This table covers 7 point defects in crystals that contain strontium. Listed are change in volume per atom and substitution energy, calculated at the r2SCAN level with the unnamed code.

```
crystal	crystal structure	defect	change in volume (%)	substitution energy (eV)
SrCu2O3	Cmmm	Li-doped, cell of 36 atoms	-0.40	-2.058
SrO2	Cmcm	Y-doped, cell of 36 atoms	-1.55	-1.927
SrSi2	P4_132	As-doped, cell of 24 atoms	1.05	-0.210
SrHg	CsCl type	Ga-doped, cell of 32 atoms	-0.32	0.333
SrCuO2	P4/mmm	Bi-doped, cell of 32 atoms	3.86	0.460
SrHfO3	I4/mcm	Pb-doped, cell of 40 atoms	0.20	4.471
Sr3Ti2O7	I4/mmm	Bi-doped, cell of 48 atoms	3.48	9.243
```

Change in volume per atom is largest for Bi-doped SrCuO2 (3.86 %) and smallest for Y-doped SrO2 (−1.55 %). Substitution energy and change in volume per atom tend to rise together: where substitution energy is higher, change in volume per atom is usually larger. Y-doped SrO2 and Li-doped SrCu2O3 do not fit this pattern. Substitution energy is higher for Y-doped SrO2 (−1.927 eV against −2.058 eV), while its change in volume per atom is smaller (−1.55 % against −0.40 %). The defects carry no charge. Atoms removed or added are exchanged with the pure elements.